# Table of mean nearest-neighbour distances: crystals that contain antimony

Using UPET at the PET-MAD-S 1.6+D3(BJ) level, I obtained the mean nearest-neighbour distances of 13 crystals that contain antimony, as listed below. I obtained the mean atomic mass from the formula of each crystal, not from the calculations.

```
crystal           structure  mean atomic mass (u)  mean nearest-neighbour distance (Å)
Bi5SbTe9                 Cm                 154.3                                3.061
BiSb3Te6                 Cm                 134.0                                3.016
SbI3                   P6_3                 125.6                                2.856
ScSbTe2Se                Cm                 100.2                                2.862
In5Sb3P2                R3m                 100.1                                2.663
Ga6In6Sb9AsP2            P1                  97.5                                2.558
SbBr3                  C2/m                  90.4                                2.815
Al2Ga3Sb5             I-4m2                  87.2                                2.650
TiCoSb         half-Heusler                  76.2                                2.516
Mg2AgSb             Heusler                  69.6                                2.982
Sb2S3                  R-3m                  67.9                                2.703
KSbS2                  C2/c                  56.2                                2.621
Al10SbAsP8               Pm                  35.7                                2.375
```

The mean nearest-neighbour distance ranges from 2.375 Å for Al10SbAsP8 up to 3.061 Å for Bi5SbTe9. In most cases, the crystal with the higher mean atomic mass also has the larger mean nearest-neighbour distance. One counterexample is In5Sb3P2 compared with Mg2AgSb. Its mean atomic mass is higher (100.1 u versus 69.6 u), while its mean nearest-neighbour distance is smaller (2.663 Å versus 2.982 Å).